**Computed minimum optical phonon frequency, maximum zone-centre phonon frequency without LO shift and band gap for crystals that contain strontium**

Below are 10 crystals that contain strontium. For each one the table gives the minimum optical phonon frequency, maximum zone-centre phonon frequency without LO shift and band gap, as calculated with PBE in VASP.

| crystal | structure | min. optical phonon at Γ (cm⁻¹) | max. phonon at Γ, no LO shift (cm⁻¹) | band gap (eV) |
|---|---|---|---|---|
| Ba2SrZr3O9 | P4/mmm | -34.0 | 740.1 | 3.167 |
| Sr2TlAsI2 | P-6m2 | 29.9 | 161.3 | 0.306 |
| SrAu2 | P6/mmm | 48.1 | 114.8 | 0.000 |
| SrLi2MgP2O8 | P-3 | 90.4 | 1051.0 | 5.708 |
| SrZn2Si2 | Imm2 | 54.7 | 319.8 | 0.000 |
| Sr2PdO3 | Immm | -142.5 | 595.5 | 0.173 |
| SrCaZr2O6 | P4/mmm | -147.1 | 776.3 | 3.303 |
| SrY2SnO6 | R32 | -166.4 | 643.8 | 1.332 |
| SrYGaO4 | I4mm | -84.2 | 674.9 | 3.757 |
| Sr2HfTiO6 | Amm2 | 73.9 | 750.3 | 2.755 |

- Of the crystals listed, 7 contain oxygen. Their mean band gap is 2.885 eV, while the others have a mean of 0.102 eV.
- There is a general tendency for the maximum zone-centre phonon frequency without LO shift to be higher in crystals whose band gap is larger.
- Exceptions exist. For SrYGaO4, the band gap is 3.757 eV and the maximum zone-centre phonon frequency without LO shift 674.9 cm⁻¹, for Sr2HfTiO6 they are 2.755 eV and 750.3 cm⁻¹, so the band gap of SrYGaO4 is larger while its maximum zone-centre phonon frequency without LO shift is lower.

Band gaps from PBE usually come out smaller than measured ones. A quick reading guide for the phonon table: frequencies listed as negative are imaginary, and any imaginary frequency shows that the structure is unstable in this form.